Table: change in volume per atom, distance to the site's neighbours and maximum atomic spin moment of point defects in crystals that contain nitrogen

This table holds change in volume per atom, distance to the site's neighbours and maximum atomic spin moment of 17 point defects in crystals that contain nitrogen, each computed with PBE using VASP.

```
crystal     crystal structure                      defect  change in volume (%)  mean distance to neighbours (Å)  max. spin moment of an atom (μB)
Al3P2N                   P3m1  Ge-doped, cell of 24 atoms                   8.5                           2.5088                             0.210
TiHgN2                   P3m1  Si-doped, cell of 36 atoms                   4.2                           2.5003                             0.106
Li3FeN2                  Ibam  Ag-doped, cell of 24 atoms                   6.5                           2.4076                             1.211
Si2N2O                 Cmc2_1  Bi-doped, cell of 30 atoms                   4.6                           2.1683                             0.238
Sn3N4                  P6_3/m                     6.25% C                   1.2                           2.1247                             0.381
Ta3Al3N8                 R-3m   C-doped, cell of 28 atoms                   0.9                           2.1124                             0.312
Sc3AlGa2N6               P3m1  Zn-doped, cell of 36 atoms                   0.2                           2.0765                             0.176
Al5InN6                  P31m  Zn-doped, cell of 36 atoms                   0.9                           2.0628                             0.179
Si3Ge3N8                 P31c  Sb-doped, cell of 28 atoms                   4.7                           2.0622                             0.192
YScAl4N6                   Cm   C-doped, cell of 36 atoms                   0.9                           2.0396                             0.320
Al2InN3                    Cm  Co-doped, cell of 36 atoms                   0.4                           1.9867                             2.669
Si2PbN4                 I-42d  Ga-doped, cell of 28 atoms                  -3.0                           1.9537                             0.056
SiGe2Sn3N8                 Pm                     12.5% C                   1.6                           1.9419                             0.377
WN2                     Fd-3m   C-doped, cell of 24 atoms                   0.9                           1.9273                             0.243
Mg2SiSnN4                  C2  Al-doped, cell of 32 atoms                  -2.0                           1.9151                             0.133
Sr3CrN3                P6_3/m  Co-doped, cell of 28 atoms                  -1.3                           1.7733                             0.622
Na3BN2                 P2_1/c  Ge-doped, cell of 24 atoms                   7.3                           1.7718                             0.188
```

In this set, the maximum atomic spin moment does not follow the change in volume per atom in any clear way. The maximum atomic spin moment spans 0.056 μB (Ga-doped Si2PbN4) to 2.669 μB (Co-doped Al2InN3).